Substitution energy, maximum gap near the Fermi level and change in volume per atom for a set of point defects in crystals that contain bismuth

The table below lists the substitution energy, maximum gap near the Fermi level and change in volume per atom of 6 point defects in crystals that contain bismuth, calculated with LDA in CP2K.

\begin{tabular}{lrrrrr}
\hline
crystal & crystal structure & defect & substitution energy (eV) & max. gap near the Fermi level (eV) & change in volume (\%) \\
\hline
BiSbTeSe2 & Cm & Cl-doped, cell of 30 atoms & -0.38 & 0.23 & 0.4 \\
GeBi2Sb2Te7 & P-3m1 & P-doped, cell of 36 atoms & 0.93 & 0.23 & -2.0 \\
SiBi4Te7 & P-3m1 & Sb-doped, cell of 48 atoms & 0.20 & 0.25 & -0.3 \\
GeBi2Te4 & R-3m & Al-doped, cell of 28 atoms & -0.31 & 0.28 & -0.6 \\
GeBi4Te7 & P-3m1 & S-doped, cell of 36 atoms & -0.07 & 0.30 & -1.1 \\
GeBiSbTe4 & R3m & P-doped, cell of 28 atoms & 0.94 & 0.31 & -2.4 \\
\hline
\end{tabular}

In most cases, the crystal with the larger change in volume per atom has the lower substitution energy. An example that does not fit is Sb-doped SiBi4Te7, whose change in volume per atom (−0.3 %) is larger than that of Al-doped GeBi2Te4 (−0.6 %), although its substitution energy (0.20 eV) is higher than that of Al-doped GeBi2Te4 (−0.31 eV).